### Density of states near the Fermi level, volume per atom and Fermi velocity in crystals of space group P3m1 that contain gold

For 9 crystals of space group P3m1 that contain gold, we calculated the density of states near the Fermi level, volume per atom and Fermi velocity with PBEsol, using VASP 6.6.1. The results are collected in the table that follows.

| crystal | DOS within 0.2 eV of the Fermi level (states/eV per atom) | volume per atom (Å³) | mean Fermi velocity (×10⁵ m/s) |
|---|---|---|---|
| GaAuSO | 0.481 | 16.329 | 2.5 |
| AlCoAu | 0.720 | 13.971 | 3.3 |
| AuBiSe2 | 0.259 | 28.647 | 4.5 |
| InNiAuSn | 0.503 | 19.199 | 7.6 |
| CuAuSnBi | 0.435 | 21.729 | 8.1 |
| AuPdSnSb | 0.397 | 21.295 | 8.7 |
| InAu | 0.377 | 22.372 | 9.0 |
| AuPdSnBi | 0.421 | 22.329 | 9.1 |
| InCuAuSn | 0.327 | 20.004 | 10.7 |

No crystal here exceeds AuBiSe2 in volume per atom, which reaches 28.647 Å³, and none falls below AlCoAu, at 13.971 Å³. As a rule of thumb, the volume per atom runs against the density of states near the Fermi level here. A crystal whose density of states near the Fermi level is higher mostly has a volume per atom that is smaller. Compare AuPdSnBi and InCuAuSn: the density of states near the Fermi level is higher for AuPdSnBi (0.421 states/eV per atom, against 0.327 states/eV per atom), while the volume per atom is larger (22.329 Å³, against 20.004 Å³). The 3 crystals that contain bismuth have a mean volume per atom of 24.235 Å³, while the rest average 18.862 Å³.